**Point defects in crystals that contain silicon and their maximum gap near the Fermi level and change in volume per atom**

The table below lists maximum gap near the Fermi level and change in volume per atom for 13 point defects in crystals that contain silicon, all calculated at the r2SCAN level with VASP 6.6.1.

| crystal | crystal structure | defect | max. gap near the Fermi level (eV) | change in volume (%) |
|---|---|---|---|---|
| SiO2 | P4_12_12 | C-doped, cell of 48 atoms | 6.31 | -6.032 |
| Si5SnC6 | P31m | N-doped, cell of 36 atoms | 2.90 | -0.215 |
| SiC | wurtzite | 5.56% N | 2.78 | -0.362 |
| SiGeO4 | Cmmm | 12.5% N, −1% biaxial strain in the (001) plane | 1.78 | 0.930 |
| Si2GeN4 | Pm | 6.25% C | 1.74 | 1.378 |
| SiGe5N8 | I-4 | 12.5% S | 0.94 | 11.159 |
| SiSn | zinc blende | Ga-doped, cell of 32 atoms | 0.78 | -1.482 |
| Si3Ge | Pmma | Ga-doped, cell of 32 atoms | 0.46 | 0.487 |
| Si13Ge3 | R3m | Sb-doped, cell of 32 atoms | 0.40 | 1.188 |
| Si | Cmcm | Be-doped, cell of 36 atoms | 0.31 | -1.433 |
| SiGe7 | P-4m2 | P-doped, cell of 32 atoms | 0.30 | -0.217 |
| SiGe2Sn | I-42d | As-doped, cell of 32 atoms | 0.29 | 0.688 |
| Si3Sn | P-4m2 | 10% Bi | 0.22 | 0.281 |

Among these crystals, SiGe5N8 with 12.5% S has the largest change in volume per atom (11.159 %) and C-doped SiO2 the smallest (-6.032 %). In this table, change in volume per atom and maximum gap near the Fermi level show no clear relation to each other. Although N-doped Si5SnC6 and P-doped SiGe7 have nearly the same change in volume per atom (-0.215 % and -0.217 %), their maximum gaps near the Fermi level differ clearly, at 2.90 eV and 0.30 eV. Taking the 7 crystals that contain germanium separately, their mean change in volume per atom is 2.230 %, and that of the others -1.540 %.